**Results for films that contain silicon: minimum direct gap, electron affinity and ionisation energy**

For 11 films that contain silicon, we calculated the minimum direct gap, electron affinity and ionisation energy with PBE+D3(BJ), using VASP 6.6.1. The results are collected in the following table. For the geometry, we used structures that had already been relaxed with PBEsol.

```json
[
  {"crystal": "LaSi(010)", "crystal structure": "Pnma", "film": "4.0 Å", "minimum direct gap (eV)": 0.40, "electron affinity (eV)": 2.3, "ionisation energy (eV)": 2.6},
  {"crystal": "SiGeSn(001)", "crystal structure": "C2/m", "film": "16.0 Å, H-capped", "minimum direct gap (eV)": 0.67, "electron affinity (eV)": 4.0, "ionisation energy (eV)": 4.6},
  {"crystal": "SiSn3(11-20)", "crystal structure": "P3m1", "film": "8.8 Å, H-capped", "minimum direct gap (eV)": 1.32, "electron affinity (eV)": 3.5, "ionisation energy (eV)": 4.7},
  {"crystal": "SiC(110)", "crystal structure": "zinc blende", "film": "7.7 Å, H-capped", "minimum direct gap (eV)": 2.18, "electron affinity (eV)": 3.1, "ionisation energy (eV)": 5.1},
  {"crystal": "Si15As2N18(0001)", "crystal structure": "–", "film": "7 Å, As at the surface", "minimum direct gap (eV)": 1.26, "electron affinity (eV)": 4.2, "ionisation energy (eV)": 5.3},
  {"crystal": "Al2SiGeO7(010)", "crystal structure": "Cm", "film": "3.9 Å", "minimum direct gap (eV)": 1.17, "electron affinity (eV)": 4.5, "ionisation energy (eV)": 5.7},
  {"crystal": "Si3N4(0001)", "crystal structure": "–", "film": "7 Å, N at the surface", "minimum direct gap (eV)": 1.91, "electron affinity (eV)": 3.8, "ionisation energy (eV)": 5.8},
  {"crystal": "Si2GeN4(010)", "crystal structure": "P2_1/m", "film": "4.4 Å", "minimum direct gap (eV)": 0.80, "electron affinity (eV)": 5.2, "ionisation energy (eV)": 5.9},
  {"crystal": "SiGeN2O(100)", "crystal structure": "P2_1", "film": "9.6 Å", "minimum direct gap (eV)": 2.95, "electron affinity (eV)": 3.9, "ionisation energy (eV)": 6.8},
  {"crystal": "SiO2(100)", "crystal structure": "Pna2_1", "film": "12.7 Å", "minimum direct gap (eV)": 2.41, "electron affinity (eV)": 4.5, "ionisation energy (eV)": 6.9},
  {"crystal": "SiGeO4(001)", "crystal structure": "C2", "film": "19.0 Å", "minimum direct gap (eV)": 2.82, "electron affinity (eV)": 5.4, "ionisation energy (eV)": 8.3}
]
```

On the whole, a larger minimum direct gap tends to come with a higher ionisation energy. This does not hold for SiC(110) and Si2GeN4(010). The minimum direct gap of SiC(110) is larger (2.18 eV against 0.80 eV), but its ionisation energy of 5.1 eV is lower than the 5.9 eV of Si2GeN4(010). The largest minimum direct gap in the table belongs to SiGeN2O(100), with 2.95 eV, and the smallest to LaSi(010), with 0.40 eV.